**Computed band gap and electron affinity for films that contain indium**

Below are 12 films that contain indium, each with its band gap and electron affinity as calculated with vdW-DF-cx in SIESTA. A relaxation with PBEsol precedes these calculations and supplies the crystal structures.

<table>
<tr><th>crystal</th><th>crystal structure</th><th>film</th><th>band gap (eV)</th><th>electron affinity (eV)</th></tr>
<tr><td>In5SbP4(11-20)</td><td>R3m</td><td>4.2 Å</td><td>1.69</td><td>3.45</td></tr>
<tr><td>GaInSbAs(11-20)</td><td>P3m1</td><td>4.3 Å</td><td>1.57</td><td>3.55</td></tr>
<tr><td>GaInSb2(11-20)</td><td>R3m</td><td>4.5 Å</td><td>1.12</td><td>3.62</td></tr>
<tr><td>In2Ag3BiO6(010)</td><td>C2/m</td><td>5.1 Å</td><td>1.16</td><td>3.68</td></tr>
<tr><td>ScInN2(010)</td><td>C2/m</td><td>6.5 Å</td><td>0.34</td><td>3.86</td></tr>
<tr><td>AlIn4As3P2(100)</td><td>I-4m2</td><td>8.4 Å</td><td>1.18</td><td>3.88</td></tr>
<tr><td>GaIn3As4(010)</td><td>Cm</td><td>10.6 Å</td><td>0.84</td><td>4.00</td></tr>
<tr><td>InN(11-20)</td><td>wurtzite</td><td>3.5 Å</td><td>1.29</td><td>4.15</td></tr>
<tr><td>GaInS3(10-10)</td><td>R32</td><td>5.5 Å</td><td>1.97</td><td>4.30</td></tr>
<tr><td>Al2GaInP4(010)</td><td>Cm</td><td>9.8 Å</td><td>0.99</td><td>4.38</td></tr>
<tr><td>InAgO2(11-20)</td><td>R-3m</td><td>4.9 Å</td><td>0.69</td><td>4.42</td></tr>
<tr><td>AlInO3(11-20)</td><td>R3c</td><td>10.3 Å</td><td>1.85</td><td>4.82</td></tr>
</table>

We find no clear link between the electron affinity and the band gap in this set. Of all entries, AlInO3(11-20) reaches the largest electron affinity (4.82 eV), while In5SbP4(11-20) shows the smallest (3.45 eV).